Calculations with optB88-vdW in VASP 6.6.1 supply the density and mean nearest-neighbour distance of 11 crystals that contain carbon, and these values make up the table below. The column of mean atomic masses is derived from the formulas and not from the calculations.

```
crystal   structure  mean atomic mass (u)  density (g/cm³)  mean nearest-neighbour distance (Å)
ZrTi2C3       P-3m1                    37            5.524                               2.2193
ScInHgC2      P-4m2                    77            6.984                               2.4057
W2C       CdI2 type                   127           16.582                               2.1367
SnPbC2        P-4m2                    87            8.190                               2.2362
Si3C5         P-43m                    18            3.219                               1.7521
WSi2C3         P3m1                    46            6.717                               1.9195
Ge3C          P-4m2                    57            5.324                               2.2068
TiC       rock salt                    30            4.883                               2.1674
Y3InC         Pm-3m                    79            5.544                               2.6546
SiGe2C        P-4m2                    46            4.492                               2.1814
HfTaMoC3       C2/c                    82           11.962                               2.2224
```

- The density ranges from 3.219 g/cm³ for Si3C5 to 16.582 g/cm³ for W2C.
- A higher mean atomic mass is generally accompanied by a higher density in this table.
- The tendency does not hold in every case. Compare Ge3C and WSi2C3: the former has the higher mean atomic mass (57 u against 46 u), but its density is lower (5.324 g/cm³ against 6.717 g/cm³).
- Ge3C is the less dense of the two, although its atoms are heavier. The reason is that they take up more room: the volume per atom is 17.9 Å³ for Ge3C against 11.4 Å³ for WSi2C3. Since density is the mean atomic mass divided by the volume per atom, this accounts fully for the difference.